### A table of lattice parameter a and transverse speed of sound for crystals of space group Amm2 that contain platinum

We calculated the lattice parameter a and transverse speed of sound of 9 crystals of space group Amm2 that contain platinum with PET-OMAD-S, using UPET, and collect the results here.

| crystal | a (Å) | transverse speed of sound (km/s) |
|---|---|---|
| Cu3AgPt2 | 3.876 | 1.9 |
| PdPtSi | 3.510 | 1.9 |
| Lu3InPt3Sn2 | 3.822 | 1.8 |
| Lu3In2Pt3Sn | 3.737 | 1.8 |
| CaHfPt2 | 4.442 | 1.7 |
| SrHfPt2 | 4.478 | 1.5 |
| LaHfPt2 | 4.531 | 1.5 |
| La2Hg3Pt3 | 4.563 | 1.3 |
| BaHfPt2 | 4.193 | 1.1 |

On the whole, a higher transverse speed of sound goes with a smaller lattice parameter a, but not in every case. Compare LaHfPt2 and BaHfPt2. The transverse speed of sound is higher for LaHfPt2 (1.5 km/s against 1.1 km/s), but the lattice parameter a of LaHfPt2 is larger (4.531 Å against 4.193 Å), contrary to the trend. Along CaHfPt2 1.7 km/s, SrHfPt2 1.5 km/s, BaHfPt2 1.1 km/s, where one element moves down its group and the rest stays the same, the transverse speed of sound goes down at every step.